The table lists the bulk modulus, Young's modulus, maximum zone-centre phonon frequency without LO shift and minimum optical phonon frequency of 10 crystals of space group Cm, calculated with PET-MAD-S 1.6 in UPET 0.3.1.

```
crystal	bulk modulus (GPa)	Young's modulus (GPa)	max. phonon at Γ, no LO shift (cm⁻¹)	min. optical phonon at Γ (cm⁻¹)
AlGaIn4Sb6	44.6	59	295.8	38.3
TiTa2Nb3N6	262.7	311	623.7	96.8
Al3GaSb3P	55.8	80	396.4	51.3
Ge2Sn2Te3S	28.2	48	211.4	43.8
HfTi5C3N3	259.2	432	712.6	144.7
Al8As5P3	71.6	106	450.0	61.9
WMoSi3Ge	187.5	382	413.9	157.9
In8SbAsP6	60.3	72	326.6	36.2
ZrSnSe2S2	39.6	58	320.7	42.3
Zn5Cd5Se8S2	55.5	57	304.7	27.9
```

Most crystals with a higher maximum zone-centre phonon frequency without LO shift also have a higher bulk modulus, with some exceptions. Al3GaSb3P and In8SbAsP6 go against this. Al3GaSb3P has the higher maximum zone-centre phonon frequency without LO shift (396.4 cm⁻¹ against 326.6 cm⁻¹), yet its bulk modulus, 55.8 GPa, is lower than that of In8SbAsP6, 60.3 GPa. The bulk modulus ranges from 28.2 GPa for Ge2Sn2Te3S to 262.7 GPa for TiTa2Nb3N6.

Some of these crystals exist only on paper. Calculations like these cannot tell whether each of them can be made.